Listed here are the band gap and electronic permittivity of 7 crystals of space group R3m. Each value was computed with PBEsol in VASP.

| crystal | band gap (eV) | electronic relative permittivity |
|---|---|---|
| Sc2AlGaN4 | 0.630 | 9.198 |
| SnPbO3 | 1.180 | 5.774 |
| ScAl2GaN4 | 1.274 | 7.285 |
| LuGaO3 | 1.327 | 5.078 |
| HfGeO3 | 3.531 | 4.927 |
| CaMg2P2O8 | 4.422 | 3.159 |
| KClO3 | 5.022 | 2.480 |

The band gap is largest for KClO3 (5.022 eV) and smallest for Sc2AlGaN4 (0.630 eV). A higher electronic permittivity goes with a smaller band gap in most cases here. One exception is ScAl2GaN4 against SnPbO3. ScAl2GaN4 has the higher electronic permittivity (7.285 against 5.774), but its band gap is larger: 1.274 eV against 1.180 eV.